The table below gives calculated substitution energy and distance to the site's neighbours for 8 point defects in crystals that contain gallium, obtained with SevenNet-0 as implemented in SevenNet 0.13.0.

| crystal | crystal structure | defect | substitution energy (eV) | mean distance to neighbours (Å) |
|---|---|---|---|---|
| Al3Ga2 | C2/m | Li-doped, cell of 30 atoms | -0.47 | 2.902 |
| Al5GaSb2As4 | Cm | Zn-doped, cell of 24 atoms | 0.29 | 2.533 |
| Ti2AlGa | Pmmm | Zn-doped, cell of 32 atoms | 0.30 | 2.821 |
| Ga2In2SeS3 | Pm | Cd-doped, cell of 32 atoms | 0.43 | 2.645 |
| GaInSe2 | – | Cd-doped, sheet, cell of 36 atoms | 0.57 | 2.683 |
| Al3Ga4As5P2 | R3m | Si-doped, cell of 42 atoms | 0.62 | 2.418 |
| AlGa2As3 | Imm2 | Si-doped, cell of 30 atoms | 0.69 | 2.428 |
| GaInN2 | Cm | Fe-doped, cell of 36 atoms | 1.88 | 1.991 |

Across the set, distance to the site's neighbours ranges from 1.991 Å for Fe-doped GaInN2 to 2.902 Å for Li-doped Al3Ga2. In most cases, the entries with a higher substitution energy are those with a smaller distance to the site's neighbours. Cd-doped GaInSe2 and Zn-doped Al5GaSb2As4 go against this tendency. The substitution energy of Cd-doped GaInSe2 is higher (0.57 eV compared with 0.29 eV), but its distance to the site's neighbours, at 2.683 Å, is larger than the 2.533 Å of Zn-doped Al5GaSb2As4. Defect energies are given for neutral defects, with atoms exchanged with the pure elements.